The table below lists the band gap and effective electron mass of 6 crystals that contain nitrogen. All values were calculated with r2SCAN in the unnamed code.

```
crystal,band gap (eV),electron mass (mₑ)
CaTiN2 (P3m1),1.884,2.255
ScIn5N6 (P3m1),0.581,0.100
HgCN2 (R-3m),1.011,0.490
AlGa3PN3 (Cm),0.425,0.191
HfTiPb2N4 (Pmc2_1),2.287,0.510
MnSiN2 (Pna2_1),2.489,2.655
```

The largest band gap belongs to MnSiN2 (2.489 eV), and the smallest to AlGa3PN3 (0.425 eV). As a general tendency, the band gap is larger where the effective electron mass is larger. The trend is not followed by CaTiN2 and HfTiPb2N4. The effective electron mass of CaTiN2 is larger (2.255 mₑ, against 0.510 mₑ for HfTiPb2N4), while the band gap of CaTiN2, at 1.884 eV, is smaller than the 2.287 eV of HfTiPb2N4.